The isotopically pure lattice thermal conductivity at 300 K, shear modulus and lattice parameter a given below for 8 crystals of space group I-42d that contain nitrogen come from calculations with PBEsol in VASP 6.6.1.

| crystal | lattice thermal conductivity at 300 K, single isotopes (W/(m K)) | shear modulus (GPa) | a (Å) |
|---|---|---|---|
| CuPN2 | 14.9 | 104.41 | 4.419 |
| GaAlN2 | 94.7 | 112.40 | 4.434 |
| InBN2 | 27.1 | 123.39 | 4.493 |
| ZnGeN2 | 69.9 | 98.23 | 4.543 |
| MgGeN2 | 66.1 | 79.41 | 4.695 |
| GaInN2 | 61.3 | 75.46 | 4.763 |
| ScInN2 | 32.2 | 43.84 | 4.901 |
| NaPN2 | 16.3 | 85.76 | 4.967 |

Sorting the crystals by lattice parameter a gives no clear ordering of the isotopically pure lattice thermal conductivity at 300 K.